The following table collects the calculated formation energy, shear modulus, density and volume per atom of 12 crystals of space group C2. The calculations were carried out in SevenNet at the SevenNet-0 level.

<table>
<tr><th>crystal</th><th>formation energy (eV/atom)</th><th>shear modulus (GPa)</th><th>density (g/cm³)</th><th>volume per atom (Å³)</th></tr>
<tr><td>FePdSnPb3</td><td>0.02</td><td>15.6</td><td>10.884</td><td>23.0</td></tr>
<tr><td>Mg10AlBi</td><td>-0.01</td><td>7.8</td><td>2.883</td><td>23.0</td></tr>
<tr><td>FePdSn2Pb2</td><td>-0.04</td><td>14.2</td><td>10.160</td><td>22.2</td></tr>
<tr><td>AlGa3In6P10</td><td>-0.30</td><td>28.2</td><td>4.274</td><td>24.0</td></tr>
<tr><td>ZrHf5C2</td><td>-0.53</td><td>28.8</td><td>11.062</td><td>18.9</td></tr>
<tr><td>Li2Ga2Se3S</td><td>-0.94</td><td>16.0</td><td>3.769</td><td>23.3</td></tr>
<tr><td>Na3Li2ReO6</td><td>-1.82</td><td>34.9</td><td>4.505</td><td>11.2</td></tr>
<tr><td>CdSi2PbO7</td><td>-1.97</td><td>44.4</td><td>5.636</td><td>13.1</td></tr>
<tr><td>CdSi2GeO7</td><td>-2.16</td><td>60.4</td><td>4.737</td><td>11.3</td></tr>
<tr><td>CdSi2SnO7</td><td>-2.21</td><td>56.3</td><td>4.861</td><td>12.4</td></tr>
<tr><td>AlB2BiO6</td><td>-2.35</td><td>15.4</td><td>3.985</td><td>14.7</td></tr>
<tr><td>HfCdSi2O7</td><td>-2.76</td><td>55.5</td><td>5.518</td><td>12.6</td></tr>
</table>

Crystals with a larger volume per atom tend to have a lower shear modulus. The tendency does not hold for AlGa3In6P10 and FePdSn2Pb2. With a volume per atom of 24.0 Å³, AlGa3In6P10 exceeds FePdSn2Pb2 (22.2 Å³), but the shear modulus of AlGa3In6P10, 28.2 GPa, is higher than that of FePdSn2Pb2, 14.2 GPa. Of all crystals listed, CdSi2GeO7 has the highest shear modulus (60.4 GPa) and Mg10AlBi the lowest (7.8 GPa). The shear modulus decreases throughout the series CdSi2GeO7 60.4 GPa, CdSi2SnO7 56.3 GPa, CdSi2PbO7 44.4 GPa, whose members differ only by one element descending its group.